Table of bulk modulus and effective hole mass for crystals that contain cadmium

The following table summarises the bulk modulus and effective hole mass of 18 crystals that contain cadmium, each calculated with PBEsol as implemented in VASP 6.6.1.

| crystal | structure | bulk modulus (GPa) | hole mass (mₑ) |
|---|---|---|---|
| Ca2CdC3N6 | C2/m | 81.0 | 1.084 |
| Mg2CdC3N6 | C2/m | 101.0 | 1.022 |
| MgCdO2 | I-42d | 113.2 | 0.820 |
| Be2CdN2 | P-3m1 | 186.8 | 0.644 |
| Mg2ZnCdS4 | Cm | 63.2 | 0.500 |
| AlGaCdS4 | I-4 | 41.5 | 0.499 |
| Be2Cd3TeS4 | I-4m2 | 66.9 | 0.408 |
| MgCd3S4 | P-4m2 | 60.6 | 0.384 |
| MgZn2CdSe2S2 | P2 | 62.3 | 0.350 |
| MgCdSi2P4 | I-4 | 79.8 | 0.346 |
| BeCdSeS | Pmm2 | 69.8 | 0.338 |
| ZnBeCdSe3 | P3m1 | 62.2 | 0.303 |
| Mg3ZnCd2Te6 | Cm | 40.2 | 0.255 |
| Zn3CdSe3S | R3m | 64.2 | 0.243 |
| ZnCd3TeSe3 | P3m1 | 51.6 | 0.176 |
| ZnCd2Se3 | I-4m2 | 56.0 | 0.157 |
| AlCd2AuTe4 | I-42m | 48.3 | 0.122 |
| Cd5TeSe4 | I-4m2 | 50.0 | 0.122 |

Of all entries, Be2CdN2 shows the highest bulk modulus, at 186.8 GPa, while Mg3ZnCd2Te6 shows the lowest bulk modulus, at 40.2 GPa. Looking down the table, one sees that the bulk modulus mostly follows the effective hole mass: crystals with a larger effective hole mass usually have a higher bulk modulus. A comparison of AlGaCdS4 with Zn3CdSe3S runs against this tendency: AlGaCdS4 has a larger effective hole mass (0.499 mₑ against 0.243 mₑ), and yet its bulk modulus, 41.5 GPa, is lower than the 64.2 GPa of Zn3CdSe3S.